**Calculated surface energy and mean nearest-neighbour distance of films with (100) faces**

Here are 14 films with (100) faces with their surface energy and mean nearest-neighbour distance, all calculated with PET-OMat-S in UPET 0.3.1.

| crystal | crystal structure | film | surface energy (J/m²) | mean nearest-neighbour distance (Å) |
|---|---|---|---|---|
| GaSb(100) | I-4m2 | 13.6 Å | 0.25 | 2.866 |
| Al3Ag(100) | C2/m | 9.6 Å | 0.64 | 2.821 |
| SrCu2Sb2(100) | P4/nmm | 9.0 Å | 0.52 | 2.739 |
| ScVGe2(100) | Pmn2_1 | 3.7 Å | 1.20 | 2.602 |
| AlWMo(100) | I4mm | 6.5 Å | 2.73 | 2.560 |
| Ni2CuSn(100) | Ama2 | 8.5 Å | 1.20 | 2.554 |
| ZrCuSiAs(100) | P4/nmm | 9.1 Å | 1.57 | 2.540 |
| BaNi2As2(100) | I4/mmm | 6.1 Å | 0.64 | 2.515 |
| AlGa4As5(100) | I-4 | 18.0 Å | 0.86 | 2.496 |
| GaAlAs2(100) | C2 | 14.2 Å | 0.64 | 2.469 |
| Ni3Cu4(100) | C2/m | 8.2 Å | 1.92 | 2.453 |
| CoPtSiGe(100) | Pmn2_1 | 5.2 Å | 1.52 | 2.329 |
| NiPtSi2(100) | Pmn2_1 | 7.0 Å | 1.51 | 2.316 |
| Cu2GeTeS2(100) | Imm2 | 3.9 Å | 0.25 | 2.276 |

Nearly the same mean nearest-neighbour distance, 2.560 Å for AlWMo(100) and 2.554 Å for Ni2CuSn(100), comes here with clearly different values of surface energy: 2.73 J/m² and 1.20 J/m². Here the surface energy and the mean nearest-neighbour distance seem unrelated, at least in any way the table makes clear. The crystals that contain gallium (3 of them) have a mean surface energy of 0.58 J/m², the others one of 1.25 J/m².